Calculated mean nearest-neighbour distance and density of states near the Fermi level of crystals that contain silicon

Here you will find 20 crystals that contain silicon, each with its mean nearest-neighbour distance and density of states near the Fermi level. None of these values are measured. They come from PBEsol calculations run in CP2K.

| crystal | structure | mean nearest-neighbour distance (Å) | DOS within 0.2 eV of the Fermi level (states/eV per atom) |
|---|---|---|---|
| RhSi | P2_1/c | 2.42 | 0.080 |
| WSi2 | I4/mmm | 2.60 | 0.087 |
| W2Si3Ge | Cm | 2.61 | 0.128 |
| Si2SnPbC2 | Imm2 | 2.10 | 0.198 |
| CoNi3Si2Ge2 | P4mm | 2.35 | 0.228 |
| PdPt3Si3Ge | Pm | 2.44 | 0.246 |
| NiPdSi2 | Pmn2_1 | 2.34 | 0.247 |
| Ni2SiGe | P2_1/m | 2.30 | 0.276 |
| Ni2Pd2Si3Sn | Pm | 2.36 | 0.279 |
| LaIrSi3 | I4mm | 2.53 | 0.297 |
| TaSiC2 | P6_3mc | 1.96 | 0.346 |
| CoIrSi4 | P4/mmm | 2.34 | 0.361 |
| Pd2SiGe | C222 | 2.51 | 0.373 |
| SiPb | P3m1 | 2.75 | 0.407 |
| CaSi2 | fluorite | 2.83 | 0.413 |
| VSiGe | I4mm | 2.59 | 0.426 |
| Pd5SiPb | R3m | 2.53 | 0.502 |
| TiTaSiGe | Pmm2 | 2.59 | 0.503 |
| SrPd2Si2 | I4/mmm | 2.63 | 0.557 |
| AlSi2O6 | C222 | 1.63 | 0.682 |

Sorting by mean nearest-neighbour distance does not put the crystals in any recognisable order of density of states near the Fermi level. With mean nearest-neighbour distances of 2.60 Å and 2.59 Å, WSi2 and TiTaSiGe are nearly alike in this respect. Their densities of states near the Fermi level, however, are 0.087 states/eV per atom and 0.503 states/eV per atom. AlSi2O6 has the highest density of states near the Fermi level in the table, at 0.682 states/eV per atom. The lowest density of states near the Fermi level belongs to RhSi, at 0.080 states/eV per atom.

Keep in mind that these calculations say nothing about whether each crystal can be made. Some have never been made and exist only on paper.